Net spin moment per atom, degree of spin polarisation near the Fermi level and Fermi velocity in crystals that contain cobalt

Here we collect the net spin moment per atom, degree of spin polarisation near the Fermi level and Fermi velocity of 15 crystals that contain cobalt. The values come from calculations with PBEsol, run in VASP 6.6.1. These calculations start from structures relaxed beforehand with PBE.

\begin{tabular}{lrrr}
\hline
crystal & net moment per atom (μB) & degree of spin polarisation (\%) & mean Fermi velocity (×10⁵ m/s) \\
\hline
Al2CoNi (P4/mmm) & 0.130 & 14.97 & 4.57 \\
Fe3Co (Cmmm) & 2.308 & 17.72 & 3.50 \\
TiCo (CsCl type) & 0.428 & 29.70 & 3.21 \\
CoNiPt (Imm2) & 0.942 & 62.69 & 3.09 \\
FeCo2Ni (Pmm2) & 1.612 & 63.36 & 3.00 \\
CoAu (P4/mmm) & 0.874 & 75.15 & 2.85 \\
NbCo2Ni (Pmm2) & 0.573 & 37.20 & 2.77 \\
Co3Cu (C2/m) & 1.228 & 69.16 & 2.73 \\
AlCo3 (Immm) & 1.077 & 61.33 & 2.64 \\
Co2NiMo (Pmm2) & 0.508 & 22.58 & 2.39 \\
Co2CuRu (Cm) & 0.869 & 29.40 & 2.35 \\
CoNiCu (Imm2) & 0.760 & 73.85 & 2.25 \\
FeCoB2 (Amm2) & 0.205 & 33.01 & 2.04 \\
TiAl2Co (I4/mmm) & 0.326 & 65.42 & 1.95 \\
MnCo2Ni (Pmm2) & 1.369 & 16.92 & 1.79 \\
\hline
\end{tabular}

In this table, the Fermi velocity of Al2CoNi is the highest, at 4.57 ×10⁵ m/s. That of MnCo2Ni is the lowest, at 1.79 ×10⁵ m/s. The degree of spin polarisation near the Fermi level and the Fermi velocity appear unrelated in this table.